### Results for crystals that contain magnesium: calculated band gaps

The table below lists the band gaps of 10 crystals that contain magnesium, calculated with PBE+D3(BJ) in GPAW 26.7.0. The calculations were performed on structures that had been relaxed with LDA beforehand. The column for mean atomic mass is derived from the chemical formulae rather than from the calculations.

```
crystal	structure	mean atomic mass (u)	band gap (eV)
Mg2SiGeN4	P2_1	25.7	3.7
MgZnO2	P-4m2	30.4	2.1
MgS	P6_3mc	28.2	3.6
MgZnAl4O8	F-43m	23.3	4.8
LiMg2Sn	Cm	43.6	0.0
MgAl2O4	spinel	20.3	5.6
Mg4TeSe2S	Amm2	51.9	1.9
MgTe	P6_3/mmc	76.0	0.6
MgAl2	P-3m1	26.1	0.0
MgZn2CdO4	P-4m2	41.4	0.8
```

Although Mg2SiGeN4 and MgAl2 are close in mean atomic mass, at 25.7 u and 26.1 u, their band gap differs markedly, being 3.7 eV and 0.0 eV respectively. The data suggest an inverse tendency: where the mean atomic mass is higher, the band gap is usually smaller. One departure from the trend concerns Mg4TeSe2S and MgAl2. With 51.9 u against 26.1 u, Mg4TeSe2S has the higher mean atomic mass, but its band gap (1.9 eV) is larger than that of MgAl2 (0.0 eV). The band gaps obtained with PBE+D3(BJ) are, as a rule, smaller than measured band gaps.